### Calculated formation energy, volume per atom and density for crystals of space group P6_3mc

I calculated the formation energy, volume per atom and density for 15 crystals of space group P6_3mc with PBE, using VASP, and put the results in the table below. The mean atomic mass column comes straight from the formula, not from the calculations.

| crystal | mean atomic mass (u) | formation energy (eV/atom) | volume per atom (Å³) | density (g/cm³) |
|---|---|---|---|---|
| Li2MnCr3O8 | 25.20 | -1.98 | 9.7 | 4.32 |
| Sc3GaN4 | 32.58 | -1.37 | 13.1 | 4.14 |
| Ti2VSiC2 | 33.13 | -0.78 | 11.5 | 4.78 |
| SrCaMg4 | 37.49 | -0.10 | 29.8 | 2.09 |
| CoAgO2 | 49.70 | -0.67 | 11.0 | 7.51 |
| HfTiC2 | 62.59 | -0.43 | 13.0 | 7.98 |
| Ga3As2P | 65.00 | -0.35 | 22.7 | 4.75 |
| MgAg6O4 | 66.87 | -0.38 | 14.5 | 7.66 |
| TaGaC2 | 68.67 | 0.26 | 13.8 | 8.26 |
| TaCuS2 | 77.15 | -0.77 | 16.5 | 7.79 |
| TaAgS2 | 88.23 | -0.72 | 18.3 | 7.99 |
| ZnCdTe2 | 108.25 | -0.44 | 32.9 | 5.46 |
| YAuSn | 134.86 | -0.84 | 23.9 | 9.37 |
| KNaAu4 | 141.66 | -0.32 | 22.3 | 10.54 |
| GaTlBiI | 152.50 | -0.04 | 39.6 | 6.40 |

Of all the crystals listed, GaTlBiI has the largest volume per atom and Li2MnCr3O8 the smallest volume per atom: 39.6 Å³ and 9.7 Å³, respectively. Crystals with a higher mean atomic mass mostly have a larger volume per atom as well, though not in every case. One exception is TaGaC2 compared with SrCaMg4: the mean atomic mass of TaGaC2 is higher (68.67 u against 37.49 u), but its volume per atom is smaller, at 13.8 Å³ against 29.8 Å³.